### Calculated formation energy and band gap for crystals that contain chlorine

For 12 crystals that contain chlorine, the formation energy and band gap were calculated with LDA in Quantum ESPRESSO. The results are given below. Mean atomic masses are taken from the chemical formulas, not from the calculations.

| crystal | mean atomic mass (u) | formation energy (eV/atom) | band gap (eV) |
|---|---|---|---|
| Cs2TiI4BrCl (Cm) | 104.1 | -1.6563 | 0.5 |
| Cs2TiI2BrCl3 (Cm) | 83.7 | -1.8433 | 0.6 |
| CsICl2 (R-3m) | 82.7 | -1.4511 | 2.0 |
| Os2P2NCl (Pc) | 82.0 | -0.1140 | 0.2 |
| RbLiPb2Cl6 (P4/mmm) | 72.0 | -1.3757 | 1.5 |
| K4I2BrCl (Cm) | 65.7 | -1.8967 | 3.8 |
| Cs2LiSbCl6 (P4/mmm) | 60.7 | -1.7085 | 0.3 |
| Rb4CaCd3Cl12 (Im-3m) | 57.2 | -1.8237 | 2.6 |
| CrAg3ClO4 (P4/nmm) | 52.8 | -1.0764 | 0.8 |
| ZrTiCl2F2 (P-3m1) | 41.3 | -2.0794 | 0.0 |
| ZrTiCl2F2 (P-6m2) | 41.3 | -2.0793 | 0.0 |
| LiAlPCl (R3m) | 25.1 | -0.3353 | 0.0 |

At -0.1140 eV/atom, the formation energy of Os2P2NCl is the highest in the set. The formation energy of ZrTiCl2F2 (P-3m1), -2.0794 eV/atom, is the lowest. Knowing the mean atomic mass of a crystal here says little about its formation energy.

Crystals that contain titanium, 4 in total, average -1.9146 eV/atom in formation energy, compared with -1.2227 eV/atom for the remaining ones. For CsICl2 and Os2P2NCl, the mean atomic mass hardly differs (82.7 u against 82.0 u), whereas the formation energy differs markedly (-1.4511 eV/atom against -0.1140 eV/atom). Whether each of these crystals can actually be made is not shown by such calculations, and some exist only on paper.